Computed maximum zone-centre phonon frequency without LO shift, minimum direct gap, static permittivity and volume per atom of crystals of space group I-4m2

The table lists 9 crystals of space group I-4m2 with their maximum zone-centre phonon frequency without LO shift, minimum direct gap, static permittivity and volume per atom. We calculated these values with PBE, using VASP.

```
crystal,"max. phonon at Γ, no LO shift (cm⁻¹)",minimum direct gap (eV),static relative permittivity,volume per atom (Å³)
HfTiSi2O8,1023.94,2.62,19,10.50
LaNbSi2O8,1005.67,2.35,20,12.12
ScNbSi2O8,1004.54,3.02,16,10.65
LuYV2O8,883.91,2.85,13,13.26
HfSiO4,781.27,4.07,28,11.50
TaAlO4,710.44,2.52,17,11.77
Sc2AlN3,683.71,2.40,12,13.25
ZrHfO4,617.08,4.25,15,14.37
Al3Ga2P5,458.38,1.65,11,20.86
```

HfTiSi2O8 has the highest maximum zone-centre phonon frequency without LO shift in the table, at 1023.94 cm⁻¹. Al3Ga2P5 has the lowest, at 458.38 cm⁻¹. In most cases, the crystals with a higher maximum zone-centre phonon frequency without LO shift have a smaller volume per atom. The trend does not hold for LaNbSi2O8 and HfSiO4. LaNbSi2O8 has a maximum zone-centre phonon frequency without LO shift of 1005.67 cm⁻¹, which is higher than the 781.27 cm⁻¹ of HfSiO4. Its volume per atom of 12.12 Å³ is still larger than the 11.50 Å³ of HfSiO4. The mean maximum zone-centre phonon frequency without LO shift is 953.86 cm⁻¹ over the 4 crystals that contain silicon. It is 670.70 cm⁻¹ over the remaining crystals.